For 11 films that contain nitrogen, the mean nearest-neighbour distance, surface energy, density of states near the Fermi level and work function were calculated with rev-vdW-DF2 using CP2K 2026.2, and the results are given in the following table.

```
crystal,crystal structure,film,mean nearest-neighbour distance (Å),surface energy (J/m²),DOS within 0.2 eV of the Fermi level (states/eV per atom),work function (eV)
MoN(11-20),WC type,7.1 Å,2.128,2.416,0.726,4.39
Ba2N(11-20),R-3m,9.9 Å,2.588,0.416,0.415,2.10
HfTiN2(110),P4/mmm,4.4 Å,2.115,1.770,0.557,2.80
ZrHfN2(001),I4_1/amd,9.1 Å,2.197,1.919,0.416,2.50
Zr2N(001),rutile,8.2 Å,2.180,2.440,0.936,3.27
HfN(11-20),wurtzite,5.2 Å,2.035,1.440,0.473,3.23
Zr2HfN3(001),I4/mmm,6.9 Å,2.228,1.869,0.372,2.47
ZrTi2N3(010),Immm,8.8 Å,2.094,1.658,0.494,2.91
Hf2CN(110),P4/mmm,9.1 Å,2.206,1.948,0.183,3.27
InBSbN(11-20),P3m1,5.4 Å,1.831,0.465,0.275,4.69
ZrN(001),rock salt,6.8 Å,2.236,1.752,0.374,2.48
```

Crystals with a larger work function tended to have a smaller mean nearest-neighbour distance. Compared with HfTiN2(110), Hf2CN(110) had a larger work function, 3.27 eV against 2.80 eV, and yet a larger mean nearest-neighbour distance, 2.206 Å against 2.115 Å, contrary to the tendency. No crystal in the table exceeded Ba2N(11-20) in mean nearest-neighbour distance (2.588 Å), and none fell below InBSbN(11-20) (1.831 Å).